Films with (100) faces that contain nickel: calculated density of states near the Fermi level and work function

Listed here are 11 films with (100) faces that contain nickel together with their density of states near the Fermi level and work function, as calculated in Quantum ESPRESSO at the PBEsol level.

| crystal | crystal structure | film | DOS within 0.2 eV of the Fermi level (states/eV per atom) | work function (eV) |
|---|---|---|---|---|
| Al2Ni(100) | – | 8 Å, Al at the surface | 0.32 | 4.63 |
| NiSi(100) | Pmmn | 5.9 Å | 0.36 | 4.96 |
| LaNi2B2C(100) | I4/mmm | 7.5 Å | 0.36 | 3.87 |
| Ni2SiGe(100) | P2_1 | 4.6 Å | 0.42 | 4.65 |
| AlNi4Si3(100) | – | 10 Å, Al at the surface | 0.45 | 4.18 |
| NiPtSiGe(100) | Pmn2_1 | 8.7 Å | 0.46 | 4.88 |
| CoNi2Si6(100) | Immm | 5.7 Å | 0.57 | 4.99 |
| CoNiB2(100) | C2/m | 3.6 Å | 0.59 | 5.11 |
| InNi2Sb(100) | Pmn2_1 | 3.8 Å | 0.75 | 4.33 |
| GaNi2Sb(100) | Pmn2_1 | 3.6 Å | 0.80 | 4.52 |
| Nb2Al3Ni3(100) | – | 8 Å, Ni at the surface | 1.04 | 4.44 |

Within this set, the work function and the density of states near the Fermi level vary largely independently of each other.